### Computed band gap, ionisation energy and electron affinity of films with (110) faces

Covered here: 6 films with (110) faces, each with its band gap, ionisation energy and electron affinity as calculated by PW91 in SIESTA 5.4.2. Geometries come from an earlier relaxation with PBE.

```
crystal,crystal structure,film,band gap (eV),ionisation energy (eV),electron affinity (eV)
NbBO4(110),I4_1/amd,4.4 Å,2.4,7.8,5.412
AlP(110),zinc blende,7.8 Å,1.5,5.7,4.221
InAs(110),zinc blende,10.9 Å,0.7,4.8,4.154
GaSb(110),zinc blende,4.4 Å,1.0,4.7,3.721
CsKTe3(110),Cmc2_1,20.8 Å,0.5,4.2,3.622
InBi(110),zinc blende,4.8 Å,0.8,4.3,3.447
```

Crystals with a higher ionisation energy mostly have a larger band gap as well, though not without exceptions. InAs(110) and GaSb(110) run against this tendency: InAs(110) has the higher ionisation energy of the two (4.8 eV against 4.7 eV), yet its band gap is smaller (0.7 eV against 1.0 eV). NbBO4(110) has the largest band gap in the table, at 2.4 eV, and CsKTe3(110) the smallest, at 0.5 eV.